The effective hole mass and volume per atom shown in the table for 19 crystals that contain silicon are not measured but computed, using AM05 as implemented in VASP. The mean atomic mass given in the table is not a result of the calculations but follows directly from the chemical formula.

| crystal | structure | hole mass (mₑ) | volume per atom (Å³) | mean atomic mass (u) |
|---|---|---|---|---|
| Si5Ge6Sn | C2 | 0.1 | 22.56 | 58 |
| Si10GeSn | Cm | 0.2 | 21.34 | 39 |
| Si5Ge | Pmma | 0.2 | 20.47 | 36 |
| Si3Ge | P3m1 | 0.2 | 20.75 | 39 |
| CaSiAs2 | I-42d | 0.3 | 23.58 | 55 |
| SiC | zinc blende | 0.5 | 10.33 | 20 |
| SiSnC2 | P3m1 | 0.5 | 13.13 | 43 |
| Be2SiSnN4 | Ama2 | 0.7 | 9.67 | 28 |
| Ti2Pt2SiGe | P-4m2 | 0.7 | 16.89 | 98 |
| HfNiSi | half-Heusler | 0.7 | 15.54 | 88 |
| ZrSiC2 | R3m | 0.8 | 13.13 | 36 |
| Sr2SiO4 | I4/mmm | 1.1 | 11.99 | 38 |
| Si6GeSnO16 | Fmmm | 1.3 | 8.64 | 26 |
| Si2GeSnO8 | Imm2 | 1.3 | 9.40 | 31 |
| Si2GeSnO8 | Pmmm | 1.4 | 9.37 | 31 |
| HfSiO4 | Cmmm | 1.7 | 10.10 | 45 |
| HfSiGe2O8 | Cmmm | 1.7 | 9.84 | 40 |
| TiSiO4 | Cmmm | 1.8 | 9.13 | 23 |
| Si3GeO8 | C2 | 2.5 | 15.30 | 24 |

The two ends of the table in effective hole mass are Si3GeO8, with 2.5 mₑ, and Si5Ge6Sn, with 0.1 mₑ, the former having the largest effective hole mass and the latter the smallest effective hole mass. As a tendency, the crystals whose effective hole mass is larger show a smaller volume per atom, even if a few do not fit. A counterexample is provided by Si3GeO8, whose effective hole mass of 2.5 mₑ is larger than the 0.7 mₑ of Be2SiSnN4, while its volume per atom (15.30 Å³) is nevertheless larger than the 9.67 Å³ of Be2SiSnN4. A mean effective hole mass of 1.6 mₑ is found for the 8 crystals that contain oxygen, against 0.4 mₑ for all the rest.